### Comparing ionisation energy and band gap among films that contain sulfur

Below, 13 films that contain sulfur are compared by their ionisation energy and band gap, each calculated with PBEsol as implemented in VASP 6.6.1.

```
crystal,crystal structure,film,ionisation energy (eV),band gap (eV)
ThS2(001),Pnma,8.6 Å,6.71,2.85
Zn4Se3S(11-20),R3m,3.9 Å,5.85,2.54
ZrSO(001),P2_13,5.7 Å,5.48,2.27
CdS(11-20),wurtzite,8.3 Å,6.13,1.87
ZnAlPS(11-20),–,"13 Å, P at the surface",5.83,1.69
Sc2SeSO(11-20),P6_3mc,7.1 Å,5.06,1.68
Na2AgH3S3(100),–,"11 Å, Ag at the surface",5.69,1.68
Al6SeC3S2(10-10),P31m,10.4 Å,4.83,1.53
Ti2SO3(101),–,"10 Å, S at the surface",7.20,1.52
TiCu4S4(001),I-42m,20.9 Å,5.62,0.94
Ge2SeS(010),Cm,9.6 Å,4.70,0.55
Pb2SeS(100),P4/nmm,6.4 Å,4.52,0.53
KCuS2(100),Cmcm,10.8 Å,4.65,0.37
```

At one end of the range sits ThS2(001), with a band gap of 2.85 eV. At the other end is KCuS2(100), with 0.37 eV. Broadly, crystals with a higher ionisation energy also tend to have a larger band gap. Still, there are departures from the trend, such as Ti2SO3(101) and ZrSO(001). Here Ti2SO3(101) has the higher ionisation energy, at 7.20 eV against 5.48 eV, while its band gap is smaller, at 1.52 eV against 2.27 eV.